# Crystals of two elements, volume per atom and bulk modulus

Below are the volume per atom and bulk modulus for 11 crystals of two elements. I computed every value with MACE-MPA-0 in MACE.

```json
[
  {"crystal": "CoRh", "structure": "C2/m", "volume per atom (Å³)": 12.76, "bulk modulus (GPa)": 222},
  {"crystal": "YMg", "structure": "CsCl type", "volume per atom (Å³)": 27.59, "bulk modulus (GPa)": 43},
  {"crystal": "Al7Rh", "structure": "Pmmm", "volume per atom (Å³)": 15.50, "bulk modulus (GPa)": 101},
  {"crystal": "ThBi", "structure": "Imma", "volume per atom (Å³)": 30.25, "bulk modulus (GPa)": 68},
  {"crystal": "Ni5Pt", "structure": "P2/m", "volume per atom (Å³)": 11.87, "bulk modulus (GPa)": 219},
  {"crystal": "FeNi2", "structure": "Pmmm", "volume per atom (Å³)": 11.26, "bulk modulus (GPa)": 190},
  {"crystal": "CaTe", "structure": "P6_3/mmc", "volume per atom (Å³)": 40.16, "bulk modulus (GPa)": 28},
  {"crystal": "FeCo3", "structure": "P-3m1", "volume per atom (Å³)": 11.31, "bulk modulus (GPa)": 150},
  {"crystal": "Ni2Au", "structure": "C2/m", "volume per atom (Å³)": 13.47, "bulk modulus (GPa)": 157},
  {"crystal": "BiSb", "structure": "rock salt", "volume per atom (Å³)": 32.52, "bulk modulus (GPa)": 45},
  {"crystal": "ScCo5", "structure": "P6/mmm", "volume per atom (Å³)": 13.04, "bulk modulus (GPa)": 168}
]
```

Where the bulk modulus is higher, the volume per atom is usually smaller. The rule is not strict. I note CoRh as an exception. Against FeNi2, it has the higher bulk modulus (222 GPa against 190 GPa), while its volume per atom is larger (12.76 Å³ against 11.26 Å³). The volume per atom of CaTe, 40.16 Å³, is the largest volume per atom here, while that of FeNi2, 11.26 Å³, is the smallest volume per atom. Mean volume per atom: 12.20 Å³ over the 3 crystals that contain nickel, 22.89 Å³ over all others.